### Minimum optical phonon frequency, maximum zone-centre phonon frequency without LO shift and formation energy across a set of crystals that contain sulfur

For 9 crystals that contain sulfur, the minimum optical phonon frequency, maximum zone-centre phonon frequency without LO shift and formation energy were calculated with r2SCAN using the unnamed code, and the results are collected in the following table. Of the quantities in the table, the mean atomic mass is the one that follows from the formula rather than from a calculation.

```
crystal            min. optical phonon at Γ (cm⁻¹)  max. phonon at Γ, no LO shift (cm⁻¹)  mean atomic mass (u)  formation energy (eV/atom)
K2GaInS4 (I-4)                               59.17                                   362                    49                     -1.1782
AlWS4 (C2/m)                                 87.65                                   461                    57                     -0.8036
HfTiS4 (P2_1/m)                              60.64                                   361                    59                     -1.5603
InPSe2S2 (C2)                                52.88                                   540                    61                     -0.4389
MgCdSeS (P3m1)                               59.05                                   307                    62                     -1.1645
BaZnSO (Cmcm)                                69.37                                   609                    63                     -2.0625
Cu2HgGeS4 (I-42m)                            44.46                                   373                    66                     -0.3977
ZnHgSeS (Pmm2)                               34.80                                   265                    94                     -0.5568
HgPbSeS (Pmm2)                               11.07                                   211                   130                     -0.3059
```

On the whole, the formation energy runs against the minimum optical phonon frequency, with crystals of higher minimum optical phonon frequency mostly showing a lower formation energy. A counterexample is provided by AlWS4, whose minimum optical phonon frequency of 87.65 cm⁻¹ is higher than the 59.17 cm⁻¹ of K2GaInS4, while its formation energy of -0.8036 eV/atom is higher than that of K2GaInS4, which is -1.1782 eV/atom. Averaged over the 3 crystals that contain mercury, the minimum optical phonon frequency is 30.11 cm⁻¹, compared with 64.79 cm⁻¹ for the others. Among all entries, the highest minimum optical phonon frequency is found for AlWS4 and the lowest minimum optical phonon frequency for HgPbSeS, with values of 87.65 cm⁻¹ and 11.07 cm⁻¹ respectively.